### Computed values for crystals that contain nitrogen: elastic constant C33, elastic constant C12 and formation energy

For 10 crystals that contain nitrogen, we collect here the elastic constant C33, elastic constant C12 and formation energy as calculated with SevenNet-l3i5 using SevenNet 0.13.0. The mean atomic mass is included for reference. It follows from the formula and is not an outcome of the calculations.

| crystal | C33 (GPa) | C12 (GPa) | mean atomic mass (u) | formation energy (eV/atom) |
|---|---|---|---|---|
| TiCrCN (R3m) | 376.7 | 486 | 31.5 | -0.7397 |
| NbMoN2 (P-6m2) | 605.2 | 281 | 54.2 | -0.5938 |
| Hf2TiN2O (I4/mmm) | 525.0 | 210 | 74.8 | -1.9463 |
| Zr3AlMo2N6 (P3m1) | 503.3 | 184 | 48.0 | -0.9023 |
| Ta2Mo2CN (I-4m2) | 284.3 | 118 | 96.6 | -0.4218 |
| La2ZrS2N2 (P-6m2) | 250.8 | 108 | 65.9 | -1.4275 |
| CaTaNO2 (P4/mmm) | 422.1 | 94 | 53.4 | -2.2793 |
| Al2PN (P3m1) | 201.3 | 88 | 24.7 | -0.7259 |
| Al2Ga4As3N3 (P3m1) | 145.1 | 50 | 50.0 | -0.2189 |
| CaCN2 (R-3m) | 192.4 | 40 | 20.0 | -0.9584 |

Among these crystals, NbMoN2 has the highest elastic constant C33 at 605.2 GPa, while Al2Ga4As3N3 has the lowest at 145.1 GPa. The elastic constant C33 and the elastic constant C12 tend to rise together, with a higher elastic constant C33 generally accompanied by a higher elastic constant C12.

Not every crystal follows this pattern. Compare Hf2TiN2O and TiCrCN, whose elastic constant C33 values are 525.0 GPa and 376.7 GPa, respectively. Although the elastic constant C33 of Hf2TiN2O is higher, its elastic constant C12 (210 GPa) is lower than that of TiCrCN (486 GPa). The tendency fails for CaTaNO2 and Ta2Mo2CN too. Here CaTaNO2 is the one with the higher elastic constant C33, 422.1 GPa as opposed to 284.3 GPa, while its elastic constant C12 is lower than that of Ta2Mo2CN (94 GPa and 118 GPa). Taken as a group, the 3 crystals that contain molybdenum show a mean elastic constant C33 of 464.3 GPa. For the remaining crystals the mean is 301.9 GPa.